### Outward shift of the neighbours, defect formation energy and maximum shift of a host atom of point defects in crystals that contain phosphorus: calculated values

In the table that follows, 8 point defects in crystals that contain phosphorus are listed together with their outward shift of the neighbours, defect formation energy and maximum shift of a host atom. These values were not measured but calculated, with MACE-MPA-0 in MACE 0.3.16.

```
crystal     crystal structure                                                                        defect  mean outward shift of neighbours (Å)  defect formation energy (eV)  max. shift of a host atom (Å)
GaNi7P2                I4/mmm                                   Ni vacancy (10-fold site), cell of 49 atoms                                −0.011                          0.88                           0.02
MoP                   WC type  P-on-Mo antisite, +2.4% biaxial strain in the (0001) plane, cell of 36 atoms                                −0.005                          2.17                           0.05
GaIn4As2P3                R3m                              In-on-P antisite (site 1 of 3), cell of 30 atoms                                 0.155                          1.05                           0.16
B6P                      R-3m                       P-on-B antisite (next to 5 B and 1 P), cell of 28 atoms                                 0.104                          1.36                           0.25
GaInP2                   R-3m                                            Ga-on-P antisite, cell of 28 atoms                                 0.188                          0.03                           0.29
AlP                     I-4m2            P vacancy, −2% biaxial strain in the (001) plane, cell of 31 atoms                                −0.353                          1.96                           0.36
Al4AsP3                   R3m                                     P vacancy (site 1 of 3), cell of 31 atoms                                −0.270                          3.58                           0.44
Al2Ga2Sb3P              P-4m2                          Sb vacancy (next to 2 Al and 2 Ga), cell of 31 atoms                                −0.568                          2.68                           0.67
```

The outward shift of the neighbours ranged from −0.568 Å for the Sb vacancy in Al2Ga2Sb3P to 0.188 Å for the Ga-on-P antisite in GaInP2. In most cases, a crystal with a larger outward shift of the neighbours than another had a lower defect formation energy. This did not hold for the P-on-B antisite in B6P and the Ni vacancy in GaNi7P2. The outward shift of the neighbours of the P-on-B antisite in B6P was larger (0.104 Å against −0.011 Å), while its defect formation energy was higher (1.36 eV against 0.88 eV). The mean outward shift of the neighbours was −0.397 Å for the 3 crystals that contain aluminium and 0.086 Å for the others. The defects were neutral, and their energies referred to atoms exchanged with the pure elements.